The table below lists the lattice parameter a and elastic constant C11 of 11 crystals of space group P-6m2 that contain nitrogen. All values were calculated with r2SCAN in the unnamed code.

```
crystal    a (Å)  C11 (GPa)
Ta2VN3     2.885      658.4
ZrNb3N4    3.014      584.0
TaMo3N4    2.871      634.2
TaNb2CN2   2.981      582.2
VMo3N4     2.830      653.9
TiNbN2     2.926      553.6
HfNb2WN4   2.976      599.3
NbMo3N4    2.872      618.9
HfWN2      2.930      604.8
ZrTaNb2N4  3.007      593.8
Mo2AsN     3.049      389.3
```

In most pairs of crystals, the one with the higher elastic constant C11 has the smaller lattice parameter a. The tendency does not hold for ZrTaNb2N4 compared with TiNbN2. With 593.8 GPa its elastic constant C11 is higher than the 553.6 GPa of TiNbN2, while its lattice parameter a of 3.007 Å is larger than 2.926 Å. In the elastic constant C11 column, the top value is found for Ta2VN3 and the bottom value for Mo2AsN, 658.4 GPa and 389.3 GPa respectively. Along VMo3N4 653.9 GPa, NbMo3N4 618.9 GPa, TaMo3N4 634.2 GPa the elastic constant C11 does not move in one direction throughout, although only one element changes down the group.